A table of band gap, electron affinity and ionisation energy for sheets that contain zirconium

The table gives calculated band gap, electron affinity and ionisation energy for 8 sheets that contain zirconium. The calculations were done in VASP at the r2SCAN+rVV10 level.

| crystal | form | band gap (eV) | electron affinity (eV) | ionisation energy (eV) |
|---|---|---|---|---|
| Zr2HfSnSe8 | single layer | 0.5 | 5.6 | 6.086 |
| ZrI2 | single layer | 0.5 | 3.8 | 4.341 |
| ZrSnS4 | single layer | 0.6 | 6.3 | 6.913 |
| ZrHfSn2Se8 | single layer | 0.9 | 5.3 | 6.181 |
| ZrIN | 2 layers | 1.0 | 4.4 | 5.423 |
| ZrS2 | single layer | 1.5 | 5.3 | 6.789 |
| ZrHfSn2S8 | single layer | 1.7 | 5.3 | 6.944 |
| ZrNCl | single layer | 2.2 | 4.7 | 6.933 |

Looking at the ionisation energy, the two ends are ZrHfSn2S8 (6.944 eV) and ZrI2 (4.341 eV). In general, the ionisation energy and the band gap go up together, although not in every case. This does not hold for ZrSnS4 and ZrIN, though: the ionisation energy of ZrSnS4 is higher (6.913 eV compared with 5.423 eV), yet its band gap is smaller than that of ZrIN (0.6 eV compared with 1.0 eV). We split the table into the 3 crystals that contain sulfur and the others. The mean ionisation energy is 6.882 eV for the first group and 5.793 eV for the second. Although ZrSnS4 and ZrHfSn2S8 are very close in ionisation energy, at 6.913 eV and 6.944 eV, their band gaps of 0.6 eV and 1.7 eV are far apart.